Maximum shift of a host atom, outward shift of the neighbours and defect formation energy for a set of carbon vacancies in crystals that contain carbon

This table contains 9 carbon vacancies in crystals that contain carbon and their maximum shift of a host atom, outward shift of the neighbours and defect formation energy, each calculated with SevenNet-l3i5 in SevenNet 0.13.0.

| crystal | crystal structure | defect | max. shift of a host atom (Å) | mean outward shift of neighbours (Å) | defect formation energy (eV) |
|---|---|---|---|---|---|
| B4C | R-3m | C vacancy (2-fold site), cell of 59 atoms | 0.270 | 0.27 | 0.9 |
| NbGaC2 | P6_3mc | C vacancy (next to 3 Ga and 1 Nb), cell of 31 atoms | 0.456 | 0.23 | -1.5 |
| ZrTi2C3 | P-3m1 | C vacancy (next to 3 Ti and 3 Zr), cell of 23 atoms | 0.112 | 0.08 | 0.6 |
| Hf3TiC4 | R-3m | C vacancy (next to 6 Hf), cell of 31 atoms | 0.084 | 0.08 | 1.5 |
| Ti3VSi2C2 | P3m1 | C vacancy (next to 3 Ti and 3 V), cell of 31 atoms | 0.058 | 0.05 | 2.4 |
| Hf2TiCN2 | I4/mmm | C vacancy, cell of 29 atoms | 0.070 | 0.05 | 2.0 |
| Ta2C | CdI2 type | C vacancy, cell of 26 atoms | 0.018 | 0.00 | 2.3 |
| TiSi5C6 | P3m1 | C vacancy (site 5 of 6), cell of 47 atoms | 0.040 | -0.01 | 1.2 |
| GeSiC2 | R3m | C vacancy (next to 3 Ge and 1 Si), cell of 27 atoms | 0.138 | -0.07 | 1.2 |

Of the crystals listed, the C vacancy in NbGaC2 has the largest maximum shift of a host atom (0.456 Å) and the C vacancy in Ta2C the smallest maximum shift of a host atom (0.018 Å). Crystals with a higher defect formation energy tend to have a smaller maximum shift of a host atom. The C vacancy in Hf2TiCN2 and the C vacancy in TiSi5C6 run against this tendency: the C vacancy in Hf2TiCN2 has the higher defect formation energy (2.0 eV against 1.2 eV), yet its maximum shift of a host atom is larger (0.070 Å against 0.040 Å). The 5 crystals that contain titanium have a mean maximum shift of a host atom of 0.073 Å, the others one of 0.221 Å. Defect energies are for neutral defects, with atoms exchanged with the pure elements.